The degree of spin polarisation near the Fermi level and density of states near the Fermi level of crystals that contain lanthanum

Below are calculated values for 10 crystals that contain lanthanum. The table gives the degree of spin polarisation near the Fermi level and density of states near the Fermi level, computed with PBE in FLEUR. All structures come from an earlier relaxation with PBEsol. The mean atomic mass comes from the formula, not from the calculations.

| crystal | structure | mean atomic mass (u) | degree of spin polarisation (%) | DOS within 0.2 eV of the Fermi level (states/eV per atom) |
|---|---|---|---|---|
| La2NiSiO6 | P4/mmm | 46.1 | 55.74 | 0.2 |
| La2TiFeO6 | Fm-3m | 47.8 | 97.14 | 0.3 |
| LaFeO3 | R-3c | 48.6 | 63.34 | 0.5 |
| LaCrAsO | P4/nmm | 70.5 | 22.47 | 0.4 |
| LaCoAsO | P4/nmm | 72.2 | 29.90 | 0.3 |
| LaCo5 | P6/mmm | 72.3 | 80.54 | 1.6 |
| LaGdRu4Si4 | Cmmm | 81.3 | 4.05 | 0.5 |
| LaTiGe | P4/nmm | 86.5 | 5.06 | 1.2 |
| LaMnAu2 | P4/mmm | 146.9 | 22.24 | 0.6 |
| LaGdAu4 | F-43m | 180.7 | 13.59 | 1.1 |

The mean atomic mass and the degree of spin polarisation near the Fermi level tend to move in opposite directions. A higher mean atomic mass usually comes with a lower degree of spin polarisation near the Fermi level. LaCo5 and La2NiSiO6 go against this. LaCo5 has a higher mean atomic mass (72.3 u against 46.1 u), yet its degree of spin polarisation near the Fermi level is higher (80.54 % against 55.74 %). The degree of spin polarisation near the Fermi level is highest for La2TiFeO6 (97.14 %) and lowest for LaGdRu4Si4 (4.05 %). With almost equal mean atomic masses (72.2 u and 72.3 u), LaCoAsO and LaCo5 still differ clearly in degree of spin polarisation near the Fermi level: 29.90 % against 80.54 %.